Below are the elastic constant C12 and band gap for 8 crystals of space group I-42d, calculated with HSE06 as implemented in the unnamed plane-wave code. Unlike the other columns, the mean atomic mass is simply worked out from the formula.

| crystal | mean atomic mass (u) | C12 (GPa) | band gap (eV) |
|---|---|---|---|
| CO2 | 15 | -24 | 10.1 |
| SiO2 | 20 | -45 | 7.6 |
| GeO2 | 35 | -9 | 5.8 |
| SnO2 | 50 | 0 | 4.1 |
| LiGaSe2 | 59 | 25 | 3.2 |
| Ga2SiS | 50 | 53 | 2.1 |
| AgAsN2 | 53 | 103 | 1.9 |
| MgHgTe2 | 120 | 32 | 1.6 |

Looking at the elastic constant C12, the extremes are AgAsN2 at 103 GPa and SiO2 at -45 GPa. Crystals with a larger band gap tend to have a lower elastic constant C12, though the trend is not strict. The trend breaks for CO2 relative to SiO2, where a larger band gap (10.1 eV rather than 7.6 eV) comes with an elastic constant C12 that is higher, namely -24 GPa rather than -45 GPa. Averaged over the 4 entries that contain oxygen, the elastic constant C12 is -20 GPa, while the remaining crystals average 53 GPa.